**A table of density, density of states near the Fermi level and mean nearest-neighbour distance for crystals that contain titanium**

Here we look at 10 crystals that contain titanium. For each one, the table gives the density, density of states near the Fermi level and mean nearest-neighbour distance as calculated with PBEsol using SIESTA.

| crystal | structure | density (g/cm³) | DOS within 0.2 eV of the Fermi level (states/eV per atom) | mean nearest-neighbour distance (Å) |
|---|---|---|---|---|
| TiGe | R-3m | 6.3 | 0.88 | 2.735 |
| Ti3Zn2W | P4/mmm | 8.3 | 0.79 | 2.695 |
| Ti3NbSi2Ge2 | Pmmm | 5.9 | 0.61 | 2.603 |
| Ti4Al3 | P6/mmm | 4.1 | 0.59 | 2.561 |
| Ti3NbSi4 | Pmmm | 5.0 | 0.58 | 2.592 |
| TiH2 | fluorite | 3.9 | 0.56 | 1.897 |
| Ti2TaRu3 | P4/mmm | 11.0 | 0.55 | 2.658 |
| TiWN2 | R-3m | 11.1 | 0.52 | 2.117 |
| ZrHf2TiN4 | C2/m | 10.3 | 0.35 | 2.201 |
| TiGe | P6_3/mmc | 4.7 | 0.27 | 2.513 |

Next, compare density of states near the Fermi level and mean nearest-neighbour distance. In this table, a higher density of states near the Fermi level usually goes along with a larger mean nearest-neighbour distance. Exceptions do occur, such as Ti4Al3 compared with Ti2TaRu3. With 0.59 states/eV per atom against 0.55 states/eV per atom, Ti4Al3 has the higher density of states near the Fermi level, but its mean nearest-neighbour distance (2.561 Å) is smaller than that of Ti2TaRu3 (2.658 Å). A quick scan shows that the density of states near the Fermi level ranges from 0.27 states/eV per atom for TiGe (P6_3/mmc) up to 0.88 states/eV per atom for TiGe (R-3m).